This entry gives maximum gap near the Fermi level, distance to the site's neighbours and change in volume per atom for 16 barium-doped crystals that contain oxygen. The values come from PBEsol calculations in VASP 6.6.1.

```
crystal     crystal structure                                                              defect  max. gap near the Fermi level (eV)  mean distance to neighbours (Å)  change in volume (%)
LiLa4AuO8                Cmmm                                          Ba-doped, cell of 28 atoms                               1.663                            2.564                 2.421
SrTiO3                 I4/mcm                                          Ba-doped, cell of 40 atoms                               1.848                            2.794                 0.902
Sr3Sc2O6               I4/mmm                                          Ba-doped, cell of 33 atoms                               2.375                            2.692                 1.643
SrAu2O4                I4_1/a                                          Ba-doped, cell of 28 atoms                               1.469                            2.706                 2.119
MgO2                     Pa-3                                          Ba-doped, cell of 48 atoms                               3.280                            2.527                 4.734
Sr2ZrSnO6                I4/m                                          Ba-doped, cell of 30 atoms                               4.054                            2.799                 1.220
Y2TaNbO8                   C2                                          Ba-doped, cell of 24 atoms                               3.624                            2.577                 5.879
SrO                 rock salt                                          Ba-doped, cell of 32 atoms                               2.919                            2.649                 1.437
KLaO2                    R-3m                                          Ba-doped, cell of 28 atoms                               3.771                            2.628                 1.330
NaLiNb2O6                  R3                                          Ba-doped, cell of 40 atoms                               2.467                            2.652                 4.712
LaCrO3                   R-3c                                          Ba-doped, cell of 40 atoms                               1.255                            2.739                 0.083
NaLaScNbO6               C2/m                                          Ba-doped, cell of 40 atoms                               3.067                            2.729                 1.132
K2MoO4                   C2/m                                          Ba-doped, cell of 28 atoms                               3.709                            2.712                 0.209
LaMg2TaO6                 R-3                                          Ba-doped, cell of 40 atoms                               4.023                            2.599                 1.667
LuYO3                    P3m1  Ba-doped, +1% biaxial strain in the (0001) plane, cell of 30 atoms                               4.252                            2.523                 3.406
K2ZrO3                   Pnma                                          Ba-doped, cell of 24 atoms                               3.524                            2.722                 1.632
```

The distance to the site's neighbours mostly runs against the change in volume per atom. A larger change in volume per atom tends to mean a smaller distance to the site's neighbours. Ba-doped SrAu2O4 goes against this: its change in volume per atom is larger than that of Ba-doped KLaO2 (2.119 % against 1.330 %), yet its distance to the site's neighbours is larger (2.706 Å against 2.628 Å). The mean distance to the site's neighbours is 2.728 Å over the 5 crystals that contain strontium. Over the others it is 2.634 Å. Distance to the site's neighbours ranges from 2.523 Å for Ba-doped LuYO3 to 2.799 Å for Ba-doped Sr2ZrSnO6.